Results for point defects in crystals that contain molybdenum: change in volume per atom and distance to the site's neighbours

The following 8 point defects in crystals that contain molybdenum were calculated with rev-vdW-DF2 in VASP, and the table gives their change in volume per atom and distance to the site's neighbours.

| crystal | crystal structure | defect | change in volume (%) | mean distance to neighbours (Å) |
|---|---|---|---|---|
| TiMoTe3Se | P3m1 | 16.7% Cl | -2.6 | 2.5881 |
| MoTeSe | Cm | 12.5% As | -2.3 | 2.5350 |
| Mo2Te3Se | Pmm2 | Br-doped, cell of 24 atoms | -0.7 | 2.6121 |
| WMoTe2S2 | P3m1 | V-doped, cell of 24 atoms | -0.4 | 2.5331 |
| WMoTe3S | P3m1 | 8.33% I | -0.3 | 2.7561 |
| WMoTe3Se | Pm | 8.33% Bi | -0.3 | 2.8852 |
| TaMoSe4 | P-3m1 | 12.5% Bi | 2.0 | 3.0850 |
| MoS2 | P6_3/mmc | 25% Sb | 6.2 | 2.6151 |

At the upper end of the change in volume per atom range is MoS2 with 25% Sb with 6.2 %. At the lower end is TiMoTe3Se with 16.7% Cl with -2.6 %. In general, the change in volume per atom is larger where the distance to the site's neighbours is larger. The relation is a tendency, not a rule. TiMoTe3Se with 16.7% Cl and V-doped WMoTe2S2 do not follow this tendency. TiMoTe3Se with 16.7% Cl has the larger distance to the site's neighbours (2.5881 Å against 2.5331 Å), but its change in volume per atom (-2.6 %) is smaller than that of V-doped WMoTe2S2 (-0.4 %). One more exception is given by WMoTe3Se with 8.33% Bi and MoS2 with 25% Sb. Although the distance to the site's neighbours of WMoTe3Se with 8.33% Bi is larger (2.8852 Å compared with 2.6151 Å), the change in volume per atom of WMoTe3Se with 8.33% Bi is smaller (-0.3 % compared with 6.2 %).